## Summary of formation energy and minimum optical phonon frequency across crystals that contain zirconium

You'll find 10 crystals that contain zirconium listed below together with their formation energy and minimum optical phonon frequency, each calculated with LDA using VASP 6.6.1.

\begin{tabular}{lrr}
\hline
crystal & formation energy (eV/atom) & min. optical phonon at Γ (cm⁻¹) \\
\hline
ZrTi4N5 (I4/mmm) & -2.1356 & 141 \\
Zr2TeSO2 (P2\_1) & -2.5032 & 110 \\
ZrGeO4 (P-4m2) & -2.7245 & -103 \\
ZrTiPb2O6 (I4mm) & -2.7515 & -32 \\
SrZr2PbO6 (Fm-3m) & -3.2200 & -194 \\
SrZr2PbO6 (Pmm2) & -3.2504 & 57 \\
ZrTi3O8 (P2/m) & -3.5063 & -40 \\
Sr2ZrTiO6 (Fm-3m) & -3.6278 & -156 \\
Ba2ZrHfO6 (Fm-3m) & -3.7460 & -25 \\
ZrO2 (I4\_1/amd) & -3.8110 & 117 \\
\hline
\end{tabular}

The formation energy and the minimum optical phonon frequency seem to vary quite independently of each other in these crystals. The negative entries in the phonon table are imaginary frequencies written as negative numbers. Wherever one appears, the structure isn't stable in this form.